Calculated band gaps for crystals of space group P-3m1

In this example, Elk and LDA were used to calculate the band gaps for 10 crystals of space group P-3m1, and the results are collected in the table below. These calculations start from structures that had already been relaxed with PBE+D3(BJ). The column with the mean atomic mass is worked out from the formula and is not an output of the calculations.

```json
[
  {"crystal": "Li2Ag4S3", "mean atomic mass (u)": 60, "band gap (eV)": 0.00},
  {"crystal": "ZrHfS4", "mean atomic mass (u)": 66, "band gap (eV)": 0.58},
  {"crystal": "GeSnSe4", "mean atomic mass (u)": 85, "band gap (eV)": 0.00},
  {"crystal": "Al2S3", "mean atomic mass (u)": 30, "band gap (eV)": 0.87},
  {"crystal": "In2Se3", "mean atomic mass (u)": 93, "band gap (eV)": 0.00},
  {"crystal": "In2S3", "mean atomic mass (u)": 65, "band gap (eV)": 0.32},
  {"crystal": "Sb2S3", "mean atomic mass (u)": 68, "band gap (eV)": 0.27},
  {"crystal": "Ga2S3", "mean atomic mass (u)": 47, "band gap (eV)": 0.00},
  {"crystal": "WMoS4", "mean atomic mass (u)": 68, "band gap (eV)": 0.71},
  {"crystal": "WMoSe4", "mean atomic mass (u)": 99, "band gap (eV)": 0.72}
]
```

In this set of crystals, the band gap does not tell us much about the mean atomic mass. The two show no clear connection. Two crystals, WMoS4 and WMoSe4, have nearly equal band gap (0.71 eV, 0.72 eV). Their mean atomic mass, on the other hand, is clearly different: 68 u compared with 99 u. Consider the series Al2S3 0.87 eV, Ga2S3 0.00 eV, In2S3 0.32 eV. From one crystal to the next, a single element is replaced by the one below it in the same group, yet the band gap follows no single direction.